## Calculated elastic constant C13 and transverse speed of sound for crystals of space group I-42m

Listed below are 12 crystals of space group I-42m together with their elastic constant C13 and transverse speed of sound, each obtained from a MACE-MPA-0 calculation in MACE.

```
crystal     C13 (GPa)  transverse speed of sound (km/s)
Be3HgO4         119.9                             3.234
ZnBeSi2As4       60.1                             2.938
In2CdGeP4        54.8                             2.387
Mg2ScCuS4        53.5                             2.502
AlGaAg2S4        53.0                             2.199
Mg2InCuS4        50.0                             2.601
In2CdGeAs4       43.9                             1.954
Cu3BiTe4         36.2                             1.095
In2CdGeSb4       35.3                             1.720
Mg2GaCuTe4       35.2                             1.866
Zn2GaAgTe4       34.0                             1.754
In2CdGeBi4       27.5                             1.069
```

Of the crystals listed, Be3HgO4 has the highest transverse speed of sound, at 3.234 km/s, and In2CdGeBi4 the lowest transverse speed of sound, at 1.069 km/s. As a rule, though not without exceptions, the crystals with a higher transverse speed of sound are also those with a higher elastic constant C13. An exception is Mg2InCuS4 compared with In2CdGeP4: although the transverse speed of sound of Mg2InCuS4 is higher (2.601 km/s against 2.387 km/s), its elastic constant C13 is lower (50.0 GPa against 54.8 GPa). Mg2GaCuTe4 and Cu3BiTe4 also run against the tendency, in that the higher transverse speed of sound belongs to Mg2GaCuTe4 (1.866 km/s, against 1.095 km/s for Cu3BiTe4), while the elastic constant C13 of Mg2GaCuTe4, 35.2 GPa, is lower than the 36.2 GPa found for Cu3BiTe4. A mean transverse speed of sound of 1.572 km/s is found for the 3 crystals that contain tellurium, and one of 2.289 km/s for those that do not.